Crystals of space group Pm that contain tellurium compared by lattice parameter b, formation energy and mean nearest-neighbour distance

Calculations with PBE+D3(BJ), run in VASP 6.6.1, supplied the lattice parameter b, formation energy and mean nearest-neighbour distance of the 9 crystals of space group Pm that contain tellurium collected in the table below.

```
crystal         b (Å)  formation energy (eV/atom)  mean nearest-neighbour distance (Å)
Bi3SbTe6       4.3551                       −0.20                                3.066
BiSb3Te6       4.2983                       −0.15                                3.030
Bi2Sb6Te10SeS  4.2465                       −0.19                                3.003
InSb3Te5Se     4.2371                       −0.18                                2.962
Re2WSnTe8      3.4865                        0.08                                2.750
Sb8Te3Se9      4.0515                       −0.21                                2.726
W3MoTe5Se3     3.3875                       −0.26                                2.632
Nb2Re2TeSe7    3.2932                       −0.50                                2.560
Ti2Re2TeSe7    3.2870                       −0.56                                2.541
```

There is a general trend linking the two properties. Crystals whose mean nearest-neighbour distance is larger mostly have a lattice parameter b that is larger too. The comparison between Re2WSnTe8 and Sb8Te3Se9 breaks the pattern. The mean nearest-neighbour distance is 2.750 Å for Re2WSnTe8 and 2.726 Å for Sb8Te3Se9, but the lattice parameter b of Re2WSnTe8, 3.4865 Å, is smaller than the 4.0515 Å found for Sb8Te3Se9. The lattice parameter b spans a range from 3.2870 Å for Ti2Re2TeSe7 up to 4.3551 Å for Bi3SbTe6. It is worth keeping in mind that such calculations do not reveal whether every one of these crystals can be synthesised. Some are known only as theoretical structures.